# Oxygen-doped crystals that contain nitrogen and their calculated substitution energy and distance to the site's neighbours

The table below gives the substitution energy and distance to the site's neighbours of 8 oxygen-doped crystals that contain nitrogen. I calculated all values with LDA in VASP.

```
crystal   crystal structure                     defect  substitution energy (eV)  mean distance to neighbours (Å)
InN                wurtzite  O-doped, cell of 36 atoms                      −2.5                            2.207
ScAlInN3               P3m1  O-doped, cell of 24 atoms                      −2.0                            2.203
TaNbVN3                P3m1  O-doped, cell of 24 atoms                      −1.2                            2.162
Al2PN                  P3m1  O-doped, cell of 36 atoms                      −1.8                            2.157
HfWN                   P31m  O-doped, cell of 27 atoms                      −0.3                            2.150
Ge2SiN4                  Pm  O-doped, cell of 28 atoms                      −0.3                            1.879
Si3N4                  P31c  O-doped, cell of 28 atoms                       1.1                            1.809
BN                 wurtzite  O-doped, cell of 36 atoms                       2.9                            1.652
```

O-doped InN has the largest distance to the site's neighbours in the table, at 2.207 Å, while O-doped BN has the smallest, at 1.652 Å. Where one crystal has a larger distance to the site's neighbours than another, its substitution energy is in most cases lower. Compared with O-doped Al2PN, O-doped TaNbVN3 has a larger distance to the site's neighbours, 2.162 Å against 2.157 Å. Its substitution energy, however, is higher: −1.2 eV for O-doped TaNbVN3 and −1.8 eV for O-doped Al2PN.

The defects are neutral, and their energies refer to atoms exchanged with the pure elements.